For 7 crystals of three elements, the density of states near the Fermi level, formation energy and mean nearest-neighbour distance were calculated with r2SCAN, using VASP, and are collected in the table.

| crystal | structure | DOS within 0.2 eV of the Fermi level (states/eV per atom) | formation energy (eV/atom) | mean nearest-neighbour distance (Å) |
|---|---|---|---|---|
| LuNi2Si2 | I4/mmm | 0.58 | -0.852 | 2.417 |
| Al6Cu2Ir | P2/m | 0.31 | -0.295 | 2.500 |
| NiPtGe2 | Pmn2_1 | 0.32 | -0.366 | 2.424 |
| SrPt2O6 | P-31m | 1.00 | -1.154 | 2.039 |
| Al4CuPt | I422 | 0.36 | -0.461 | 2.561 |
| Si3Sn2Pb3 | Cm | 0.21 | 0.324 | 2.604 |
| AlInPt6 | P4/mmm | 0.70 | -0.578 | 2.746 |

Si3Sn2Pb3 shows the highest formation energy of the table and SrPt2O6 the lowest. Crystals with a higher density of states near the Fermi level mostly have a lower formation energy. Not all crystals follow this pattern. For AlInPt6, the density of states near the Fermi level is 0.70 states/eV per atom and thus higher than the 0.58 states/eV per atom of LuNi2Si2, while the formation energy of AlInPt6 (-0.578 eV/atom) is higher than that of LuNi2Si2 (-0.852 eV/atom).